Below, the shear modulus, bulk modulus and band gap of 19 crystals that contain gallium are shown. These values were obtained from PBEsol calculations in Quantum ESPRESSO. The mean atomic mass is not a result of the calculations. It follows from the formula.

```
crystal	structure	shear modulus (GPa)	bulk modulus (GPa)	mean atomic mass (u)	band gap (eV)
Al2GaBN4	I-42m	147	230.45	23.82	2.97
MgGa4CdO8	F-43m	64	174.60	38.83	2.30
LiGaSe2	I-42d	17	38.79	58.65	2.11
Ga2CdSe4	I-4	20	37.45	81.11	1.35
ScAl2GaN4	R3m	161	239.30	28.08	1.32
Ga3As2N	Cmc2_1	55	95.88	62.17	0.67
YGaCu2O4	P-3m1	35	134.69	43.71	0.61
Ga3SbAsP	Imm2	40	66.52	72.80	0.25
GaInAsP	Pmn2_1	35	68.62	72.61	0.15
Ga3Sb2P	Imm2	37	61.25	80.61	0.15
GaBi	zinc blende	21	42.26	139.35	0.00
AlGa2SbP2	P3m1	39	69.90	58.36	0.00
Ga2RhRu	Heusler	107	222.19	85.86	0.00
Ga6Sb5P	Pmm2	32	54.84	88.18	0.00
AlGaBiP	Pmm2	30	58.25	84.16	0.00
YGaN2	P4/mmm	107	169.90	46.66	0.00
GaTlAg2O4	P-3m1	26	124.00	69.23	0.00
AlGaCo2	Heusler	98	200.85	53.64	0.00
Ga2InCuO4	P-6m2	65	149.46	47.73	0.00
```

A tendency is seen between shear modulus and bulk modulus. Where the shear modulus is higher, the bulk modulus is mostly higher too. Against this tendency, the bulk modulus of Ga3Sb2P (61.25 GPa) is lower than that of GaTlAg2O4 (124.00 GPa), although Ga3Sb2P has a higher shear modulus (37 GPa against 26 GPa). The shear modulus ranges from 17 GPa for LiGaSe2 to 161 GPa for ScAl2GaN4. The crystals that contain nitrogen number 4. A mean shear modulus of 118 GPa is found for them, against 44 GPa for the rest. Band gaps calculated with PBEsol are usually smaller than measured ones.